# Crystals that contain mercury: density of states near the Fermi level, mean nearest-neighbour distance and density

This table holds calculated density of states near the Fermi level, mean nearest-neighbour distance and density for 13 crystals that contain mercury. The method is r2SCAN, and the program is VASP 6.6.1. The mean atomic mass is derived from the formula alone.

```
crystal	structure	DOS within 0.2 eV of the Fermi level (states/eV per atom)	mean nearest-neighbour distance (Å)	density (g/cm³)	mean atomic mass (u)
HgPb2	I4/mcm	0.452	3.17	11.66	205
YHg	R-3m	0.716	3.12	8.63	145
CsHgBr3	cubic perovskite	0.154	3.04	5.39	115
CaHg2	P6/mmm	0.450	3.03	9.56	147
HgPt3	Cu3Au type	0.952	2.86	19.79	196
Hg3As2	Pn-3m	0.428	2.81	9.13	150
MgHg3O4	Cmmm	0.107	2.22	10.64	86
NiHgF3	cubic perovskite	0.347	2.18	8.09	63
Al2HgC2	P-3m1	0.123	2.16	7.01	56
Sr2HgH6	I4/mmm	0.013	2.16	5.40	42
Cu3HgC	Pm-3m	0.275	2.15	10.63	81
AlHgO2	R-3m	0.360	2.14	9.27	65
NaHgH3	cubic perovskite	0.107	2.14	6.09	45
```

Crystals with a larger mean nearest-neighbour distance mostly have a higher mean atomic mass as well. Compare YHg with HgPt3. With 3.12 Å, YHg has the larger mean nearest-neighbour distance (against 2.86 Å), yet its mean atomic mass of 145 u is lower than the 196 u of HgPt3.